The table lists the maximum atomic spin moment and maximum gap near the Fermi level of 13 point defects in crystals that contain silicon, which we calculate with LDA in CP2K. All structures have already been relaxed with PBEsol, and we use them as they are.

| crystal | crystal structure | defect | max. spin moment of an atom (μB) | max. gap near the Fermi level (eV) |
|---|---|---|---|---|
| Si3Ge3N8 | C2 | Ga-doped, cell of 28 atoms | 0.110 | 2.67 |
| ZrSiO4 | F-43m | Ga-doped, cell of 24 atoms | 0.116 | 4.73 |
| Si2GeN4 | Pm | 12.5% Bi | 0.237 | 1.82 |
| ZnSiN2 | P3m1 | N vacancy (next to 1 Si), −0.75% biaxial strain in the (0001) plane, cell of 35 atoms | 0.272 | 0.58 |
| SiGe5N8 | F-43m | 3.12% C | 0.380 | 1.32 |
| Y2Si2O7 | C2/m | 16.7% Al | 0.404 | 4.63 |
| ZrSi3Ge2N8 | Pm | N vacancy (site 1 of 8), cell of 41 atoms | 0.429 | 0.80 |
| SnSiO4 | C222_1 | 12.5% Cl | 0.590 | 1.57 |
| Al2SiO5 | Cmcm | Al vacancy, cell of 47 atoms | 0.626 | 5.18 |
| Si2Ge3SnN8 | R3m | Ge vacancy, cell of 27 atoms | 0.737 | 0.85 |
| SiO2 | C2 | H-doped, cell of 24 atoms | 0.769 | 2.84 |
| Si3GeO8 | C2/m | N-doped, cell of 36 atoms | 0.810 | 2.99 |
| SiGeO4 | Pmn2_1 | 12.5% N | 0.886 | 1.48 |

Of all entries, SiGeO4 with 12.5% N shows the largest maximum atomic spin moment (0.886 μB) and Ga-doped Si3Ge3N8 the smallest maximum atomic spin moment (0.110 μB). We find no clear link between maximum gap near the Fermi level and maximum atomic spin moment here. For the remaining crystals the mean maximum atomic spin moment is 0.361 μB, while for the 7 that contain oxygen it is 0.600 μB.